In the following table you will find 8 crystals that contain gallium together with their Poisson's ratio, elastic constant C13 and band gap. All of these numbers were calculated with PBE+D3(BJ) in the unnamed plane-wave code.

<table>
<tr><th>crystal</th><th>structure</th><th>Poisson's ratio</th><th>C13 (GPa)</th><th>band gap (eV)</th></tr>
<tr><td>GaS</td><td>P6_3/mmc</td><td>0.2421</td><td>9.7</td><td>1.6</td></tr>
<tr><td>GaInS2</td><td>P6_3mc</td><td>0.2550</td><td>11.1</td><td>1.0</td></tr>
<tr><td>Ga3InSe2S2</td><td>P3m1</td><td>0.2511</td><td>10.5</td><td>0.9</td></tr>
<tr><td>Ga4TeSe2S</td><td>P3m1</td><td>0.2365</td><td>11.4</td><td>0.6</td></tr>
<tr><td>GaTlS2</td><td>P-6m2</td><td>0.2688</td><td>12.3</td><td>0.3</td></tr>
<tr><td>GaIn3Te2Se2</td><td>P3m1</td><td>0.2595</td><td>12.6</td><td>0.2</td></tr>
<tr><td>GaTlTeSe</td><td>P-6m2</td><td>0.2801</td><td>11.7</td><td>0.0</td></tr>
<tr><td>GaAgO2</td><td>P4/mmm</td><td>0.3997</td><td>51.7</td><td>0.0</td></tr>
</table>

Of the crystals in the table, 5 contain sulfur. Their mean band gap is 0.9 eV, while the others average 0.1 eV. As a tendency, the elastic constant C13 falls as the band gap rises in this table. Compare GaIn3Te2Se2 with GaTlTeSe. Although GaIn3Te2Se2 has the larger band gap, 0.2 eV against 0.0 eV, its elastic constant C13 of 12.6 GPa is higher than that of GaTlTeSe, 11.7 GPa.